This table contains calculated values of formation energy, volume per atom and net spin moment per atom for 12 crystals that contain palladium. The calculations used PBE+U and were carried out in VASP 6.6.1. The mean atomic mass follows from the chemical formula and is therefore not an output of the calculations.

```
crystal       structure  formation energy (eV/atom)  volume per atom (Å³)  mean atomic mass (u)  net moment per atom (μB)
Eu3Pd5Si           Imma                      −0.665                  21.4                   113                       2.4
Gd6Hg4PdRh12      Im-3m                      −0.410                  19.7                   134                       1.9
Eu6Zn4PdRu12      Im-3m                       0.244                  18.8                   108                       1.5
Gd6Al8Ga8Pd7      Fm-3m                      −0.679                  18.5                    85                       1.6
Eu3Pd20As6        Fm-3m                      −0.522                  17.5                   105                       0.7
Eu2Pd7P4         Pmn2_1                      −0.775                  17.4                    90                       0.0
K2Ni3PdO6          C2/m                      −1.193                  16.3                    38                       0.2
SrFePdF6          P-31c                      −2.688                  16.2                    40                       0.4
Gd6Be15Pd8        Fm-3m                      −0.333                  14.7                    67                       1.6
LiVPdF6           P-31c                      −2.624                  12.2                    31                       0.0
V4Pd2O9F2          C2/m                      −1.973                  12.1                    35                       0.2
MnPdPt2O6          Cmmm                      −1.234                  11.7                    65                       0.0
```

The 3 crystals that contain gadolinium have a mean net spin moment per atom of 1.7 μB. The others have a mean of 0.6 μB. In general, where the volume per atom is larger, the net spin moment per atom is larger too. Compare Eu2Pd7P4 (volume per atom 17.4 Å³, net spin moment per atom 0.0 μB) with Gd6Be15Pd8 (volume per atom 14.7 Å³, net spin moment per atom 1.6 μB). Here the crystal with the larger volume per atom has the smaller net spin moment per atom.

The calculations leave open whether every crystal here can be made. Several may exist only on paper.